# Computed values: mean nearest-neighbour distance and minimum direct gap of sheets that contain iodine

The table covers 9 sheets that contain iodine. Its columns give the mean nearest-neighbour distance and minimum direct gap, computed with rev-vdW-DF2 in Quantum ESPRESSO.

| crystal | form | mean nearest-neighbour distance (Å) | minimum direct gap (eV) |
|---|---|---|---|
| TlI | 2 layers | 3.32 | 2.342 |
| PbIBr | single layer | 3.12 | 2.992 |
| SbI3 | single layer | 3.05 | 2.304 |
| GeI2 | 4 layers | 3.02 | 2.062 |
| CdI2 | 4 layers | 3.01 | 2.366 |
| SrPbPI | single layer | 2.99 | 1.122 |
| TlAuI4 | 2 layers | 2.81 | 0.407 |
| TiAsI | 2 layers | 2.63 | 0.237 |
| Ge2IN | 2 layers | 2.19 | 0.993 |

On the whole, a crystal with a larger mean nearest-neighbour distance also has a larger minimum direct gap. This is a tendency, not a law. SbI3 is an exception. Its mean nearest-neighbour distance is larger than that of CdI2 (3.05 Å against 3.01 Å). Yet its minimum direct gap is smaller: 2.304 eV against 2.366 eV.